## Computed minimum direct gaps of selected crystals of space group P3m1 that contain phosphorus

For 6 crystals of space group P3m1 that contain phosphorus, the minimum direct gaps were calculated in ABINIT 10.8.3 with G0W0@LDA. The results are tabulated here. The crystal structures were relaxed beforehand with LDA. The mean atomic mass is not a calculated result. It follows from the formula.

```
crystal  minimum direct gap (eV)  mean atomic mass (u)
In3AsP2                      0.7                    80
Ga2AsP                       1.4                    61
Al2InP3                      2.7                    44
AlGa2P3                      2.9                    43
Al2AsP                       2.5                    40
Al3AsP2                      3.0                    36
```

Of all entries, Al3AsP2 shows the largest minimum direct gap (3.0 eV) and In3AsP2 the smallest minimum direct gap (0.7 eV). In most cases, the minimum direct gap is smaller where the mean atomic mass is higher. Compare Al2InP3 and Al2AsP: mean atomic mass 44 u against 40 u, minimum direct gap 2.7 eV against 2.5 eV. Despite the higher mean atomic mass, Al2InP3 has the larger minimum direct gap.